# Calculated elastic constant C44 and mean nearest-neighbour distance for crystals of space group R3m that contain selenium

This table covers 9 crystals of space group R3m that contain selenium. It gives their elastic constant C44 and mean nearest-neighbour distance, calculated with rVV10. The program was the unnamed code. The mass column needs no calculation. The formula fixes it.

```
crystal,mean atomic mass (u),C44 (GPa),mean nearest-neighbour distance (Å)
BiSbTeSe2,123.3,27,2.97
ZnPbTeSe,119.8,5,2.74
Ga2TeSe,86.5,10,2.55
GeSb2Se4,90.3,26,2.83
In2SeS,85.2,10,2.63
GaInSe2,85.6,10,2.61
In2TeSe,109.1,10,2.80
ReSeS,99.1,8,2.47
Sc2TeSe2,75.1,12,2.77
```

There is a positive tendency. Where the elastic constant C44 is higher, the mean nearest-neighbour distance is mostly larger too. Compare Ga2TeSe and ZnPbTeSe. The elastic constant C44 of Ga2TeSe is higher: 10 GPa against 5 GPa. But its mean nearest-neighbour distance is smaller: 2.55 Å against 2.74 Å.